## On the minimum direct gaps of crystals that contain selenium

The following table lists 7 crystals that contain selenium together with their minimum direct gaps, values that were obtained from vdW-DF-cx calculations carried out in Quantum ESPRESSO. The geometries were not relaxed anew here, but taken from an earlier relaxation with rev-vdW-DF2. It should be kept in mind that the mean atomic mass is determined by the formula and is not an outcome of the calculations.

```
crystal    structure  mean atomic mass (u)  minimum direct gap (eV)
W3MoSe8         Pmm2                106.60                      1.1
Ge4Se3S           Pm                 69.94                      1.0
Ge4TeSe2S         Pm                 76.02                      0.8
PdPtSe2S2        P-1                 87.26                      0.7
W4Te7Se         P3m1                142.29                      0.6
Mo4Te7Se        P3m1                113.00                      0.6
Pb4TeSe2S         Pm                143.30                      0.3
```

The largest minimum direct gap in the table is found for W3MoSe8, namely 1.1 eV, and the smallest for Pb4TeSe2S, namely 0.3 eV. In most cases, a crystal whose mean atomic mass is higher than that of another has the smaller minimum direct gap of the two, though some pairs depart from this pattern. An exception can be seen in W3MoSe8 compared with Ge4TeSe2S, since W3MoSe8 has a higher mean atomic mass (106.60 u as opposed to 76.02 u) but a larger minimum direct gap (1.1 eV as opposed to 0.8 eV). Taken as a group, the 4 crystals that contain tellurium show a mean minimum direct gap of 0.6 eV, compared with 0.9 eV for the others. Calculations of this kind cannot show whether all of these crystals can actually be made, and some of them exist only on paper.